# Calculated mean nearest-neighbour distance and surface energy of films with (11-20) faces that contain selenium

We calculated the mean nearest-neighbour distance and surface energy for 18 films with (11-20) faces that contain selenium and collected the results in the table below. The method was PET-OMat-S, and the program was UPET 0.3.1.

```
crystal,crystal structure,film,mean nearest-neighbour distance (Å),surface energy (J/m²)
CdSe(11-20),NiAs type,8.1 Å,2.781,0.051
InAuTeSe(11-20),R3m,9.1 Å,2.618,0.077
GeSnSeS(11-20),R3m,8.0 Å,2.571,0.159
MgPbSe2(11-20),R-3m,4.1 Å,2.647,0.182
Cd2TeSe(11-20),P3m1,6.8 Å,2.686,0.190
Zn5Se4S(11-20),R3m,4.0 Å,2.364,0.237
Pb5Se2S3(11-20),R-3m,8.5 Å,2.800,0.239
MgCd4Se5(11-20),R3m,4.4 Å,2.581,0.244
Zn4CdSe5(11-20),R3m,8.1 Å,2.456,0.260
Cd4HgSe4S(11-20),R3m,6.4 Å,2.602,0.269
CrAgSe2(11-20),R3m,3.8 Å,2.471,0.285
MgZn3Se2S2(11-20),P3m1,6.0 Å,2.369,0.348
ZnBe3Se2S2(11-20),R3m,5.4 Å,2.137,0.372
MgCdSeS(11-20),P3m1,6.3 Å,2.475,0.378
MgSe(11-20),wurtzite,10.5 Å,2.548,0.410
MnFeSe2(11-20),P-3m1,7.6 Å,2.431,0.437
Li4SeS(11-20),R-3m,6.2 Å,2.430,0.459
Sc2SeC(11-20),R3m,5.6 Å,2.227,0.693
```

Of all the crystals, Sc2SeC(11-20) had the highest surface energy (0.693 J/m²), while CdSe(11-20) had the lowest (0.051 J/m²). As a rule, a higher surface energy went along with a smaller mean nearest-neighbour distance in this table. The rule was a tendency, and it had exceptions. The trend did not hold for every pair. MgSe(11-20) had the higher surface energy (0.410 J/m² against 0.237 J/m²), yet its mean nearest-neighbour distance (2.548 Å) was larger than that of Zn5Se4S(11-20) (2.364 Å). The tendency did not hold for Pb5Se2S3(11-20) and InAuTeSe(11-20) either. Although Pb5Se2S3(11-20) had a higher surface energy (0.239 J/m², compared with 0.077 J/m² for InAuTeSe(11-20)), its mean nearest-neighbour distance (2.800 Å) was larger than that of InAuTeSe(11-20) (2.618 Å).